**A comparison of product of resistivity and mean free path and lattice parameter b among crystals of space group Pmmm**

This screening covered 11 crystals of space group Pmmm. Their product of resistivity and mean free path and lattice parameter b were computed with r2SCAN in the unnamed plane-wave code and are collected in the table.

```
crystal  resistivity × mean free path (×10⁻¹⁶ Ω m²)  b (Å)
PtRu3                                           4.6   3.83
IrRuWMo                                         6.0   3.90
AlCu3                                           7.5   3.40
Al3Ni                                           7.6   3.62
CoNiMo2                                         8.6   3.72
CoNiW2                                          9.5   3.70
TiTaGe2                                         9.5   3.40
PtIrWMo                                         9.6   3.87
Cu3Pt                                           9.6   3.54
Al5Ru                                          10.2   3.70
TiTaAl2                                        10.5   4.08
```

The lattice parameter b and the product of resistivity and mean free path appear to vary independently here. Of all the crystals in the table, TiTaAl2 has the largest product of resistivity and mean free path (10.5 ×10⁻¹⁶ Ω m²) and PtRu3 has the smallest product of resistivity and mean free path (4.6 ×10⁻¹⁶ Ω m²). For the other crystals the mean product of resistivity and mean free path is 9.1 ×10⁻¹⁶ Ω m², whereas the 3 crystals that contain ruthenium average 6.9 ×10⁻¹⁶ Ω m².